Each of the 16 crystals of space group Imm2 that contain tin in the table was calculated with PET-OMAD-S in UPET, and the columns give the resulting Debye temperature and shear modulus.

| crystal | elastic Debye temperature (K) | shear modulus (GPa) |
|---|---|---|
| Si4Ge4SnC | 390.19 | 45.3 |
| Si5Sn | 412.92 | 39.7 |
| Si4GeSn | 375.98 | 38.3 |
| Si4Ge5Sn | 346.14 | 38.2 |
| Si5Ge7Sn2 | 330.69 | 36.8 |
| Si2Ge3Sn | 314.29 | 34.1 |
| Mg6SiGeSn | 380.49 | 31.8 |
| Si3GeSn2 | 303.68 | 31.3 |
| SiGe3Sn2 | 264.68 | 28.7 |
| Si3Ge3Sn4 | 264.75 | 27.6 |
| Si3Ge4Sn2C | 281.95 | 26.6 |
| SiSn | 255.84 | 23.6 |
| Ge4Sn2Pb3C | 192.25 | 21.3 |
| SiSn8C | 186.53 | 16.6 |
| Si3Sn7 | 187.22 | 16.4 |
| GeSn2Pb2 | 147.52 | 14.4 |

The Debye temperature generally follows the shear modulus: a higher shear modulus mostly comes with a higher Debye temperature. The tendency does not hold for Si4Ge5Sn and Mg6SiGeSn. With 38.2 GPa against 31.8 GPa, Si4Ge5Sn leads in shear modulus, while its Debye temperature of 346.14 K is lower than the 380.49 K of Mg6SiGeSn. A further exception is SiGe3Sn2, which has a higher shear modulus than Si3Ge4Sn2C (28.7 GPa against 26.6 GPa) but a lower Debye temperature (264.68 K against 281.95 K). Of all entries, Si4Ge4SnC has the highest shear modulus, 45.3 GPa, and GeSn2Pb2 the lowest, 14.4 GPa.